We calculated the formation energy, mean nearest-neighbour distance, maximum zone-centre phonon frequency without LO shift and density of 7 crystals that contain yttrium with SevenNet-0, running the calculations in SevenNet 0.13.0. The table gathers the results.

| crystal | formation energy (eV/atom) | mean nearest-neighbour distance (Å) | max. phonon at Γ, no LO shift (cm⁻¹) | density (g/cm³) |
|---|---|---|---|---|
| YZrHf2 (Pmm2) | 0.12 | 3.20 | 125 | 9.05 |
| YSc3Ga3In2N9 (P31m) | -0.78 | 2.19 | 574 | 6.22 |
| YSc2In2N5 (Imm2) | -1.03 | 2.31 | 538 | 6.20 |
| SmYO2F2 (R3m) | -3.84 | 2.36 | 444 | 6.10 |
| Y2AlGa2N5 (R3m) | -0.81 | 2.23 | 616 | 6.00 |
| Y2GaInO6 (P-6m2) | -2.66 | 2.09 | 666 | 5.54 |
| Y2TiAlO6 (P4/mmm) | -3.07 | 2.03 | 703 | 5.22 |

For density, the table runs from 5.22 g/cm³ for Y2TiAlO6 up to 9.05 g/cm³ for YZrHf2. In this table, maximum zone-centre phonon frequency without LO shift and density tend to pull against each other, with a higher maximum zone-centre phonon frequency without LO shift in most cases pairing with a lower density. YSc3Ga3In2N9 and SmYO2F2 run against this tendency. YSc3Ga3In2N9 has the higher maximum zone-centre phonon frequency without LO shift of the two (574 cm⁻¹ and 444 cm⁻¹), while its density is higher (6.22 g/cm³ and 6.10 g/cm³).